Calculations with PET-MAD-S 1.6+D3(BJ) in UPET 0.3.1 were carried out for 19 crystals of space group R-3m, and the resulting shear modulus and elastic constant C33 are tabulated below. The column of mean atomic masses was derived from the formulas, not from the calculations.

| crystal | shear modulus (GPa) | C33 (GPa) | mean atomic mass (u) |
|---|---|---|---|
| CaPbF4 | 30 | 123.0 | 54 |
| BaSr3F8 | 33 | 114.2 | 46 |
| PdPt3S8 | 27 | 76.0 | 79 |
| Bi4Te3Se3 | 18 | 39.3 | 146 |
| LiSbBr4 | 11 | 60.0 | 75 |
| YAlN2 | 114 | 433.6 | 36 |
| LiAsBr4 | 14 | 74.9 | 67 |
| YSc2Al2N5 | 147 | 467.7 | 30 |
| NaYF4 | 38 | 76.5 | 31 |
| LiBiBr4 | 8 | 52.9 | 89 |
| SrPbI2F2 | 8 | 25.1 | 98 |
| AlP | 39 | 190.1 | 29 |
| MgI2 | 11 | 26.0 | 93 |
| LiBiF4 | 20 | 46.4 | 49 |
| KLuS2 | 34 | 84.6 | 70 |
| Bi2Se3 | 19 | 43.2 | 131 |
| BP | 156 | 414.3 | 21 |
| Sb2S3 | 20 | 46.2 | 68 |
| MgBr2 | 13 | 24.3 | 61 |

Crystals with a higher elastic constant C33 are generally found to have a higher shear modulus as well, although the trend is not followed in every case. If LiSbBr4 is compared with Bi2Se3, the tendency is seen to be reversed. The elastic constant C33 of LiSbBr4 (60.0 GPa) is higher than that of Bi2Se3 (43.2 GPa), whereas its shear modulus (11 GPa) is lower than that of Bi2Se3 (19 GPa).